**Record of outward shift of the neighbours, maximum shift of a host atom and defect formation energy for silicon vacancies in crystals that contain silicon**

This entry records the outward shift of the neighbours, maximum shift of a host atom and defect formation energy of 10 silicon vacancies in crystals that contain silicon. The values came from PBE calculations run in VASP 6.6.1.

```
crystal,crystal structure,defect,mean outward shift of neighbours (Å),max. shift of a host atom (Å),defect formation energy (eV)
Ti3TaSi4,Pmmm,"Si vacancy (site 2 of 2), cell of 31 atoms",0.0,0.10,2.0
Si3GeO8,C2/m,"Si vacancy (site 2 of 2), cell of 35 atoms",0.1,0.16,13.7
SiO2,Pbcn,"Si vacancy, cell of 23 atoms",0.1,0.16,13.0
Ti2NiPtSi2,Pmc2_1,"Si vacancy (site 2 of 2), cell of 23 atoms",-0.1,0.17,3.1
Si3N4,P6_3/m,"Si vacancy, cell of 41 atoms",0.1,0.18,11.4
Si5GeN8,Pm,"Si vacancy (site 1 of 5), cell of 27 atoms",0.1,0.19,11.2
Si5SnC6,P3m1,"Si vacancy (site 2 of 5), cell of 35 atoms",0.3,0.38,7.1
Si13Ge,R3m,"Si vacancy (site 10 of 13), cell of 41 atoms",-0.3,0.56,3.5
Si4GeSn,Imm2,"Si vacancy (next to 2 Si and 2 Sn), cell of 29 atoms",-0.5,1.85,1.4
Si4Ge3Sn,Pm,"Si vacancy (site 3 of 4), +0.75% biaxial strain in the (100) plane, cell of 31 atoms",-0.5,1.98,1.2
```

The defect formation energy ranged from 1.2 eV for the Si vacancy in Si4Ge3Sn up to 13.7 eV for the Si vacancy in Si3GeO8. The table showed a tendency for the outward shift of the neighbours to be larger in crystals whose defect formation energy was higher. The Si vacancy in Si3GeO8 and the Si vacancy in Si5SnC6 were one exception. Although the Si vacancy in Si3GeO8 had the higher defect formation energy (13.7 eV, against 7.1 eV for the Si vacancy in Si5SnC6), its outward shift of the neighbours of 0.1 Å was smaller than the 0.3 Å of the Si vacancy in Si5SnC6. The Si vacancy in Si13Ge and the Si vacancy in Ti3TaSi4 also went against the trend. The Si vacancy in Si13Ge had the higher defect formation energy of the two (3.5 eV against 2.0 eV), but its outward shift of the neighbours was smaller, at -0.3 Å against 0.0 Å for the Si vacancy in Ti3TaSi4. Mean defect formation energy: 3.2 eV for the 3 crystals that contain tin, 8.3 eV for the others. Each defect was neutral, and its energy referred to exchange of atoms with the pure elements.